### Young's modulus and minimum optical phonon frequency of crystals that contain tantalum

For 14 crystals that contain tantalum, the table reports the Young's modulus and minimum optical phonon frequency, computed at the PBEsol level in the unnamed plane-wave code.

```
crystal              Young's modulus (GPa)  min. optical phonon at Γ (cm⁻¹)
Sr4TaRhO8 (C2/m)                       193                           -121.3
TaNbTe8 (P422)                          54                             50.2
Ta2Al3Ir (P6_3/mmc)                    287                             54.8
Ta2AgSb3 (P-4m2)                       184                             85.8
Ba3Ti2TaO9 (Cmmm)                      275                             90.5
Ta3V2N5 (P-6m2)                        614                             96.5
Hf2TaC3 (P-3m1)                        511                            106.1
ScTaMnCo (P4mm)                        200                            109.1
ZrTaNbSi6 (P2)                         329                            109.9
HfTa3C4 (P4/mmm)                       536                            114.8
Ta2NbVC4 (P4/mmm)                      532                            146.5
TaNb2C3 (R32)                          320                            160.2
TaNbN2 (Cmc2_1)                        592                            187.1
Ta2NbVN4 (Pmm2)                        595                            188.4
```

As a tendency, the minimum optical phonon frequency is higher for crystals whose Young's modulus is higher. One case that departs from this is Ta3V2N5, whose Young's modulus of 614 GPa exceeds the 320 GPa of TaNb2C3, while its minimum optical phonon frequency of 96.5 cm⁻¹ is lower than the 160.2 cm⁻¹ of TaNb2C3. Of the crystals listed, 3 contain nitrogen. Their mean Young's modulus is 600 GPa, against 311 GPa for the remainder. Within the table, the Young's modulus is highest for Ta3V2N5, at 614 GPa, and lowest for TaNbTe8, at 54 GPa. A negative value in the phonon frequency column represents an imaginary frequency. Its presence shows that the structure is not stable in this form.